### Calculated density of states near the Fermi level and work function for films with (11-20) faces

The table below lists the density of states near the Fermi level and work function of 11 films with (11-20) faces, all calculated with PBE in VASP. The crystal structures had been relaxed with PBEsol before these calculations.

```json
[
  {"crystal": "CoNiSi2Ge2(11-20)", "crystal structure": "R-3m", "film": "7.7 Å", "DOS within 0.2 eV of the Fermi level (states/eV per atom)": 0.439, "work function (eV)": 4.836},
  {"crystal": "NiPtTe2(11-20)", "crystal structure": "R3m", "film": "7.8 Å", "DOS within 0.2 eV of the Fermi level (states/eV per atom)": 0.647, "work function (eV)": 4.681},
  {"crystal": "In2AsP(11-20)", "crystal structure": "R-3m", "film": "9.8 Å", "DOS within 0.2 eV of the Fermi level (states/eV per atom)": 0.547, "work function (eV)": 4.513},
  {"crystal": "Co2Cu3Ru(11-20)", "crystal structure": "–", "film": "7 Å, Ru at the surface", "DOS within 0.2 eV of the Fermi level (states/eV per atom)": 0.968, "work function (eV)": 4.478},
  {"crystal": "WN(11-20)", "crystal structure": "WC type", "film": "8.5 Å", "DOS within 0.2 eV of the Fermi level (states/eV per atom)": 0.527, "work function (eV)": 4.472},
  {"crystal": "W2SiC(11-20)", "crystal structure": "P-6m2", "film": "7.4 Å", "DOS within 0.2 eV of the Fermi level (states/eV per atom)": 0.482, "work function (eV)": 4.439},
  {"crystal": "Ta2BP(11-20)", "crystal structure": "R-3m", "film": "10.0 Å", "DOS within 0.2 eV of the Fermi level (states/eV per atom)": 0.372, "work function (eV)": 4.415},
  {"crystal": "Al4CuRu(11-20)", "crystal structure": "R-3m", "film": "8.2 Å", "DOS within 0.2 eV of the Fermi level (states/eV per atom)": 0.473, "work function (eV)": 4.407},
  {"crystal": "TaNbN2(11-20)", "crystal structure": "P-6m2", "film": "7.3 Å", "DOS within 0.2 eV of the Fermi level (states/eV per atom)": 0.507, "work function (eV)": 4.224},
  {"crystal": "YSi2(11-20)", "crystal structure": "P6/mmm", "film": "6.1 Å", "DOS within 0.2 eV of the Fermi level (states/eV per atom)": 0.386, "work function (eV)": 4.011},
  {"crystal": "TiCu(11-20)", "crystal structure": "WC type", "film": "7.9 Å", "DOS within 0.2 eV of the Fermi level (states/eV per atom)": 1.183, "work function (eV)": 3.190}
]
```

We see no clear link between the work function and the density of states near the Fermi level among these crystals. Averaged over the 3 crystals that contain copper, the density of states near the Fermi level is 0.875 states/eV per atom. For the rest it is 0.488 states/eV per atom.